Crystals of space group P-3m1, net spin moment per atom and density

Calculated net spin moment per atom and density of 10 crystals of space group P-3m1 are given below. Method: PBEsol. Program: VASP.

\begin{tabular}{lrr}
\hline
crystal & net moment per atom (μB) & density (g/cm³) \\
\hline
Fe3Pd & 2.083 & 9.149 \\
CrPtTe2 & 0.766 & 9.977 \\
CrPtTe4 & 0.457 & 8.518 \\
Fe8CoNi3 & 1.806 & 8.704 \\
Al2Co & 0.127 & 4.693 \\
MnCoTe2 & 0.730 & 8.338 \\
Mg2CuO3 & 0.167 & 4.747 \\
CoPd & 1.052 & 10.819 \\
CrNiSe2 & 0.571 & 7.174 \\
Co6Ag & 1.362 & 9.658 \\
\hline
\end{tabular}

Net spin moment per atom ranges from 0.127 μB for Al2Co to 2.083 μB for Fe3Pd. Net spin moment per atom and density tend to rise together: where net spin moment per atom is larger, density is mostly higher. Fe3Pd and CoPd depart from this. The net spin moment per atom of Fe3Pd is larger (2.083 μB against 1.052 μB), but its density is lower (9.149 g/cm³ against 10.819 g/cm³).